# Crystals that contain oxygen and their mean nearest-neighbour distance and maximum atomic spin moment

We calculated the mean nearest-neighbour distance and maximum atomic spin moment of 7 crystals that contain oxygen with HSE12s, using the unnamed code, and collected the results in the table.

| crystal | mean nearest-neighbour distance (Å) | max. spin moment of an atom (μB) |
|---|---|---|
| BaYFe2O5 (P4/mmm) | 2.1193 | 4.033 |
| VO2 (rutile) | 1.8971 | 0.883 |
| VO2 (P4_2/mnm) | 1.8969 | 0.883 |
| Sr2CaRuO6 (I4/m) | 2.0556 | 1.248 |
| NiAgO2 (R-3m) | 1.9927 | 1.486 |
| CaYFe2O5 (P4/mmm) | 2.0832 | 4.038 |
| SrYFe2O5 (P4/mmm) | 2.0969 | 4.038 |

As a rule, the larger the maximum atomic spin moment, the larger the mean nearest-neighbour distance, though not without exceptions. One pair that goes against it is CaYFe2O5 (maximum atomic spin moment 4.038 μB, mean nearest-neighbour distance 2.0832 Å) and BaYFe2O5 (maximum atomic spin moment 4.033 μB, mean nearest-neighbour distance 2.1193 Å). CaYFe2O5 has the larger maximum atomic spin moment, yet its mean nearest-neighbour distance is smaller. BaYFe2O5 has the largest mean nearest-neighbour distance, 2.1193 Å, and VO2 (P4_2/mnm) the smallest, 1.8969 Å. A series in which one element moves down its group shows the mean nearest-neighbour distance increasing at every step: CaYFe2O5 2.0832 Å, SrYFe2O5 2.0969 Å, BaYFe2O5 2.1193 Å.